Listed below are 13 crystals of space group Pmn2_1 together with their formation energy, lattice parameter a and density, as calculated in GPAW at the PBE+D3(BJ) level. We include the mean atomic mass for comparison, but it is derived from the formula rather than from the calculations.

| crystal | formation energy (eV/atom) | a (Å) | density (g/cm³) | mean atomic mass (u) |
|---|---|---|---|---|
| WMoTe4 | -0.18 | 3.48 | 9.01 | 131.70 |
| Mo2SeS3 | -0.93 | 3.18 | 5.68 | 61.18 |
| NbSbTe4 | -0.14 | 3.65 | 7.35 | 120.84 |
| In2NCl | -0.17 | 3.62 | 4.83 | 69.77 |
| BiSbTe4 | -0.05 | 4.15 | 7.42 | 140.19 |
| MoTeSe | -0.40 | 3.37 | 7.64 | 100.84 |
| TiMoTe4 | -0.41 | 3.41 | 7.48 | 109.04 |
| VInSe4 | -0.42 | 3.47 | 6.07 | 80.27 |
| NbBiSe4 | -0.48 | 3.71 | 6.70 | 102.96 |
| NbBiTe4 | -0.18 | 3.79 | 7.49 | 135.38 |
| SnO | -1.26 | 3.33 | 5.99 | 67.35 |
| Bi2PICl2 | -0.60 | 4.15 | 5.82 | 107.79 |
| WMoS4 | -0.81 | 3.18 | 6.42 | 68.01 |

There is a tendency, rather than a strict rule, for a higher mean atomic mass to accompany a higher formation energy. One case running against this is TiMoTe4, whose mean atomic mass (109.04 u) exceeds that of In2NCl (69.77 u) while its formation energy (-0.41 eV/atom) is lower than that of In2NCl (-0.17 eV/atom). If we separate out the 6 crystals that contain tellurium, their mean formation energy comes to -0.23 eV/atom, compared with -0.67 eV/atom for the rest.